The table lists 11 crystals that contain mercury. For each crystal it gives the volume per atom, formation energy and density. All values were calculated with PBE in VASP 6.6.1.

```
crystal,structure,volume per atom (Å³),formation energy (eV/atom),density (g/cm³)
Zr2HgN2,P4mm,19.875,-0.7942,6.9
Cd3HgSb4S8Cl4,Pm,24.735,-0.5203,4.8
Cd5Hg3Se4S4,R3m,28.280,-0.4466,5.9
RbHgSe,Cmcm,36.224,-0.4422,5.6
CdHg2Te3,Imm2,36.685,-0.2577,6.8
Li12AgHg3,Pm-3m,17.298,-0.2569,4.8
Hg2Sn2TeSe3,Pmmm,27.285,-0.2152,7.6
HgSnTeSe,P4/mmm,28.517,-0.2019,7.7
ZnHgS2,R-3m,19.120,-0.1831,7.2
Cu2HgSiTe4,I-4,28.989,-0.0957,6.2
VInHg2As4,I-4,27.404,0.0744,6.6
```

Of all crystals here, CdHg2Te3 has the largest volume per atom. Its value is 36.685 Å³. The smallest volume per atom is that of Li12AgHg3, at 17.298 Å³. There is no clear trend of the volume per atom with the formation energy in this table. A similar formation energy does not mean a similar volume per atom. CdHg2Te3 and Li12AgHg3 show this. Their formation energies are -0.2577 eV/atom and -0.2569 eV/atom, their volumes per atom 36.685 Å³ and 17.298 Å³. Among the crystals here, 4 contain tellurium. For these, the volume per atom averages 30.369 Å³. For all others it averages 24.705 Å³.